This table gives calculated density and mean nearest-neighbour distance for 12 crystals of space group P-1. The calculations used r2SCAN and were run in the unnamed plane-wave code. The mean atomic mass is set by the formula alone, not by the calculations.

```
crystal     mean atomic mass (u)  density (g/cm³)  mean nearest-neighbour distance (Å)
ZrTa8Nb                   163.17             14.7                                 2.85
Ta2NbWO8                   63.89              9.2                                 1.99
CaCuAuSn2                 107.60              7.8                                 2.73
Ta2NbVSe8                  94.79              7.1                                 2.54
Li2CuW2O8                  44.08              6.9                                 1.86
ZrSiGeSnO8                 36.55              5.9                                 1.85
ZnSn3O4                    60.69              5.7                                 2.09
NaLi3PbO4                  35.00              5.3                                 1.99
Ga3PN2                     44.69              5.2                                 1.84
Sr2SeSO6                   38.23              4.3                                 1.82
Al3GaAs2P2                 45.31              3.4                                 2.37
MgSi                       26.20              2.3                                 2.56
```

Of all entries, ZrTa8Nb has the highest density (14.7 g/cm³) and MgSi the lowest density (2.3 g/cm³). The mean atomic mass mostly goes up with the density. ZrSiGeSnO8 and Al3GaAs2P2 go against this. ZrSiGeSnO8 has the higher density (5.9 g/cm³ against 3.4 g/cm³), yet its mean atomic mass is lower (36.55 u against 45.31 u). Al3GaAs2P2 has heavier atoms than ZrSiGeSnO8, yet it is less dense. Its atoms just take up more space: 22.25 Å³ each for Al3GaAs2P2, 10.35 Å³ for ZrSiGeSnO8. Crystals that contain niobium (3 of them) average 10.3 g/cm³ in density, against 5.2 g/cm³ for the remainder.